The table below lists the densities of states near the Fermi level of 7 crystals of space group P4mm that contain sulfur, calculated with PBEsol in Quantum ESPRESSO 7.5. The mean atomic mass is not a result of the calculations. It follows directly from the formula.

```json
[
  {"crystal": "CrSO6", "DOS within 0.2 eV of the Fermi level (states/eV per atom)": 0.1, "mean atomic mass (u)": 22.51},
  {"crystal": "Na2Ni2CS", "DOS within 0.2 eV of the Fermi level (states/eV per atom)": 0.4, "mean atomic mass (u)": 34.57},
  {"crystal": "LiSnS3", "DOS within 0.2 eV of the Fermi level (states/eV per atom)": 0.3, "mean atomic mass (u)": 44.37},
  {"crystal": "ZrTiS2", "DOS within 0.2 eV of the Fermi level (states/eV per atom)": 0.8, "mean atomic mass (u)": 50.80},
  {"crystal": "CoSbS3", "DOS within 0.2 eV of the Fermi level (states/eV per atom)": 0.7, "mean atomic mass (u)": 55.37},
  {"crystal": "CoBiS3", "DOS within 0.2 eV of the Fermi level (states/eV per atom)": 0.8, "mean atomic mass (u)": 72.82},
  {"crystal": "Ta4SeS", "DOS within 0.2 eV of the Fermi level (states/eV per atom)": 0.5, "mean atomic mass (u)": 139.14}
]
```

Crystals with a higher density of states near the Fermi level tend to have a higher mean atomic mass as well, although the trend is not strict. An exception is ZrTiS2: its density of states near the Fermi level (0.8 states/eV per atom) is higher than that of Ta4SeS (0.5 states/eV per atom), yet its mean atomic mass (50.80 u) is lower than that of Ta4SeS (139.14 u).